Using GPAW 26.7.0 with PW91+SOC, effective hole mass and minimum direct gap were calculated for 7 crystals of three elements. The table gives the results. The structures used here were not relaxed with the same method. They had been relaxed with PBEsol first. A note on the mass column. No calculation is needed for it. It comes from the chemical formula alone.

| crystal | structure | hole mass (mₑ) | mean atomic mass (u) | minimum direct gap (eV) |
|---|---|---|---|---|
| Si3Ge5Sn2 | C2 | 0.08 | 68.5 | 0.56 |
| Ga3SbP2 | I-4m2 | 0.11 | 65.5 | 0.35 |
| GaInN2 | P-4m2 | 0.13 | 53.1 | 0.37 |
| Al3SbP2 | I-4m2 | 0.27 | 44.1 | 1.03 |
| B3SbP2 | I-4m2 | 0.27 | 36.0 | 0.40 |
| InBN2 | P-4m2 | 0.31 | 38.4 | 0.81 |
| ScInN2 | P-4m2 | 1.13 | 46.9 | 1.95 |

Which crystal has the largest minimum direct gap? It is ScInN2, at 1.95 eV. The smallest belongs to Ga3SbP2, at 0.35 eV. Now compare effective hole mass and minimum direct gap. Crystals with a larger effective hole mass mostly have a larger minimum direct gap as well. This is a tendency, not a strict rule. Here is a case that breaks the rule. GaInN2 has an effective hole mass of 0.13 mₑ, Si3Ge5Sn2 one of 0.08 mₑ. So the effective hole mass is larger for GaInN2. Its minimum direct gap is 0.37 eV, though, and that is smaller than 0.56 eV for Si3Ge5Sn2.